# Crystals that contain oxygen: band gap and density

The data set covers 16 crystals that contain oxygen. For each crystal it gives band gap and density, calculated with PBE using VASP.

```
crystal                band gap (eV)  density (g/cm³)
Ba2CaZr2HfO9 (Amm2)              3.4             6.13
LiTaO3 (R-3c)                    3.2             7.19
Ba3Zr2HfO9 (P4/mmm)              3.2             6.73
LiCdPO4 (I-4)                    3.1             3.69
Hf4SiGeSn2O16 (P-4m2)            3.1             7.32
Ca5CdO6 (P2/m)                   2.9             4.02
HfIn2GeO7 (Cm)                   2.4             6.15
Rb3KHg2O4 (Amm2)                 2.0             5.02
BaSr2Ti3O9 (Cmmm)                1.8             5.30
Zr3GeO8 (Pmmm)                   1.3             5.31
Mg3NiO4 (Pm-3m)                  0.0             4.30
Ta3RuO8 (Cmmm)                   0.0             9.06
CaYCuAgO5 (P4mm)                 0.0             5.18
NaScFe2O4 (P4/mmm)               0.0             4.46
Ba2VAlO6 (P4/mmm)                0.0             5.98
GeSnTe2O2 (Cmmm)                 0.0             6.13
```

The density ranges from 3.69 g/cm³ for LiCdPO4 to 9.06 g/cm³ for Ta3RuO8. Sorting by band gap gives no clear order in density.